### Calculated mean nearest-neighbour distance and surface energy of films with (100) faces

This page collects mean nearest-neighbour distance and surface energy for 7 films with (100) faces. All values come from PET-MAD-S 1.6 calculations in UPET 0.3.1.

| crystal | crystal structure | film | mean nearest-neighbour distance (Å) | surface energy (J/m²) |
|---|---|---|---|---|
| Zr3Ga2(100) | P4/mbm | 7.3 Å | 2.737 | 2.10 |
| BaClF(100) | P4/nmm | 6.6 Å | 2.736 | 0.55 |
| LaAl3Ag(100) | I4mm | 13.1 Å | 2.711 | 1.19 |
| Zn3Ru(100) | I4/mmm | 5.6 Å | 2.561 | 1.78 |
| PtGe4(100) | P4/nbm | 12.0 Å | 2.523 | 0.81 |
| AlGa2Sb2As(100) | Imm2 | 4.3 Å | 2.521 | 0.54 |
| CuSe2(100) | Pnnm | 12.7 Å | 2.383 | 0.42 |

The table shows a tendency for surface energy and mean nearest-neighbour distance to rise together. One departure is seen for Zn3Ru(100), whose surface energy of 1.78 J/m² is higher than the 0.55 J/m² of BaClF(100), while its mean nearest-neighbour distance of 2.561 Å is smaller than the 2.736 Å of BaClF(100). Of all crystals in the table, Zr3Ga2(100) has the largest mean nearest-neighbour distance (2.737 Å) and CuSe2(100) the smallest (2.383 Å).